This section collects formation energy and mean nearest-neighbour distance for 21 crystals of space group R3m that contain antimony. The values are results of PBE calculations carried out with VASP 6.6.1. Only the mean atomic mass is not a calculated quantity here. It is fixed by the formula.

```
crystal,mean atomic mass (u),formation energy (eV/atom),mean nearest-neighbour distance (Å)
SnSb7,121.4,0.0089,2.9354
Tl3SbS3,118.7,-0.3395,2.7200
In5Sb4P,109.2,-0.1101,2.7807
Ga3In4Sb7,108.6,-0.1165,2.7663
Sb5As3,104.2,0.0126,2.7826
AlIn4Sb3As2,100.1,-0.1550,2.7093
Ga2In3Sb3As2,99.9,-0.1195,2.6911
GaIn4Sb2As3,99.7,-0.1572,2.6882
AlIn6Sb3As4,98.6,-0.1759,2.6973
AlGa5InSb7,95.9,-0.1461,2.7014
AlIn4Sb2As3,95.5,-0.1978,2.6589
In4SbAs2P,95.2,-0.1795,2.6685
Sb3As5,92.5,0.0067,2.6522
Ga2In2SbAs3,89.5,-0.1984,2.5831
In3B2Sb3As2,88.1,0.4343,2.4864
Ga3InSb2P2,78.7,-0.1920,2.5383
Al3Ga2Sb4As,78.2,-0.2025,2.6277
Al4In4Sb4AsP3,76.4,-0.2235,2.5225
InB6Sb7,73.7,0.3834,2.3299
Al3Ga4Sb3As4,73.2,-0.2662,2.5325
Fe3SbO7,36.5,-1.0574,1.9056
```

- Of all entries, Fe3SbO7 shows the smallest mean nearest-neighbour distance, 1.9056 Å, and SnSb7 the largest, 2.9354 Å.
- There is a general tendency for the mean nearest-neighbour distance to be larger in crystals whose mean atomic mass is higher.
- An exception is found in Tl3SbS3 and Sb5As3. The mean atomic mass is 118.7 u for Tl3SbS3 and 104.2 u for Sb5As3, so Tl3SbS3 has the higher mean atomic mass, while its mean nearest-neighbour distance, 2.7200 Å, is smaller than that of Sb5As3, 2.7826 Å.
- The same kind of deviation is seen between Ga2In3Sb3As2 and AlGa5InSb7. The mean atomic mass of Ga2In3Sb3As2 is higher than that of AlGa5InSb7 (99.9 u and 95.9 u), and yet the mean nearest-neighbour distance of Ga2In3Sb3As2 is smaller, at 2.6911 Å against 2.7014 Å.